For 10 crystals that contain nickel, the mean nearest-neighbour distance, density and density of states near the Fermi level were computed at the LDA level with CP2K. The results are collected in the table. The mean atomic mass given in the table is derived from the formula, not from the calculations.

```
crystal      structure  mean nearest-neighbour distance (Å)  density (g/cm³)  DOS within 0.2 eV of the Fermi level (states/eV per atom)  mean atomic mass (u)
ZnNi3       Cu3Au type                                2.464             9.47                                                       1.03                    60
FeNiTe2          P-3m1                                2.579             8.98                                                       0.98                    92
Zn2GaInNi4        Pmmm                                2.467             9.41                                                       0.53                    69
Ni3Sn2S2          R-3m                                2.295             7.39                                                       0.50                    68
Al3Ni             C2/m                                2.528             4.36                                                       0.45                    35
NiCu5             C2/m                                2.478             9.57                                                       0.40                    63
NiGe             P2_13                                2.404             8.94                                                       0.37                    66
AlNi             P2_13                                2.358             6.20                                                       0.34                    43
TiNiSi4           R-3m                                2.331             4.31                                                       0.33                    36
YNiC2             Amm2                                1.801             6.21                                                       0.32                    43
```

Where the mean atomic mass is higher, the density is, as a rule, higher too. Against this trend, the density of FeNiTe2 (8.98 g/cm³) is lower than that of NiCu5 (9.57 g/cm³), even though the mean atomic mass of FeNiTe2 (92 u) is higher than that of NiCu5 (63 u). That FeNiTe2 is less dense than NiCu5 in spite of its heavier atoms is due to the space those atoms occupy. The volume per atom is 17.102 Å³, compared with 10.885 Å³ for NiCu5, and since density is the mean atomic mass divided by the volume per atom, this is sufficient to make FeNiTe2 the less dense crystal. Among the crystals listed, NiCu5 has the highest density, at 9.57 g/cm³, and TiNiSi4 the lowest, at 4.31 g/cm³.